Below are 19 crystals of four elements. Their band gap and effective electron mass come from calculations with mBJ in VASP. The structures used here come from an earlier relaxation with PBEsol.

| crystal | band gap (eV) | electron mass (mₑ) |
|---|---|---|
| Al5GaSb5As (Pm) | 1.07 | 0.139 |
| MgZn3Hg2Te6 (Cm) | 1.31 | 0.148 |
| NaSbTeSe (P3m1) | 0.59 | 0.173 |
| Cd4TeSeS2 (Pm) | 1.59 | 0.212 |
| MgZn4Cd3O8 (R-3m) | 2.10 | 0.285 |
| MgZn2Cd3O6 (Cm) | 2.18 | 0.333 |
| AlGa2InO6 (R3) | 4.65 | 0.341 |
| In2BAsP2 (Imm2) | 0.99 | 0.352 |
| HfGe2SnO8 (Cmm2) | 3.57 | 0.356 |
| Al2GaInO6 (R32) | 4.83 | 0.367 |
| Si2GeSnO8 (P-1) | 4.18 | 0.375 |
| Cd4SiGeO8 (P3m1) | 3.36 | 0.387 |
| BeGeAsP (I2_12_12_1) | 1.29 | 0.394 |
| Sr2TiPbO6 (I4/m) | 2.61 | 0.406 |
| Mg2ScGa3O8 (R-3m) | 5.47 | 0.440 |
| Sr2MgSO6 (Fm-3m) | 3.95 | 0.504 |
| SiGe2SnO8 (C2) | 5.13 | 0.792 |
| Li6AsPO8 (P23) | 6.92 | 0.882 |
| CsLiNiF6 (F-43m) | 3.98 | 7.569 |

In most cases, a larger band gap goes with a larger effective electron mass. There may be exceptions. The trend does not hold for AlGa2InO6 and BeGeAsP. AlGa2InO6 has a band gap of 4.65 eV and BeGeAsP one of 1.29 eV. Still, the effective electron mass of AlGa2InO6 is smaller: 0.341 mₑ against 0.394 mₑ. CsLiNiF6 has the largest effective electron mass in the table, at 7.569 mₑ. Al5GaSb5As has the smallest effective electron mass, at 0.139 mₑ. The band gap of Sr2MgSO6 (3.95 eV) is close to that of CsLiNiF6 (3.98 eV). The effective electron mass is not close, though. It is 0.504 mₑ for Sr2MgSO6 and 7.569 mₑ for CsLiNiF6.